**Crystals that contain tantalum compared by formation energy and density**

For 9 crystals that contain tantalum, the formation energy and density below were calculated with PBEsol in VASP 6.6.1. The formula alone fixes the mean atomic mass, so it is not a result of the calculations.

| crystal | mean atomic mass (u) | formation energy (eV/atom) | density (g/cm³) |
|---|---|---|---|
| Li2Ta2PbO7 (I4/mmm) | 57.9 | −2.5151 | 8.11 |
| NaTa2AgO6 (R3) | 58.9 | −2.3868 | 8.19 |
| HfTaSnO6 (Imm2) | 63.8 | −2.6238 | 9.89 |
| TaNbMoP3 (P-6) | 77.1 | −0.9466 | 8.51 |
| BaTa2PbO6 (P4/mmm) | 80.2 | −2.5740 | 9.97 |
| Ta4Se3SN4 (I4mm) | 87.4 | −0.8792 | 10.82 |
| TaSiGe (P4mm) | 93.9 | −0.3748 | 10.29 |
| TaWMo2N2 (P2_1/m) | 97.5 | −0.5913 | 13.52 |
| TaPt2SnTe8 (P2/m) | 142.6 | −0.2287 | 8.82 |

Where the formation energy is higher, the mean atomic mass tends to be higher as well. The tendency does not hold for Li2Ta2PbO7 against HfTaSnO6. With a formation energy of −2.5151 eV/atom against −2.6238 eV/atom, Li2Ta2PbO7 still has a mean atomic mass of 57.9 u, which is lower than the 63.8 u of HfTaSnO6. At −0.2287 eV/atom, the formation energy of TaPt2SnTe8 is the highest. At −2.6238 eV/atom, that of HfTaSnO6 is the lowest. For the 4 crystals that contain oxygen, the mean formation energy is −2.5249 eV/atom. For the rest it is −0.6041 eV/atom.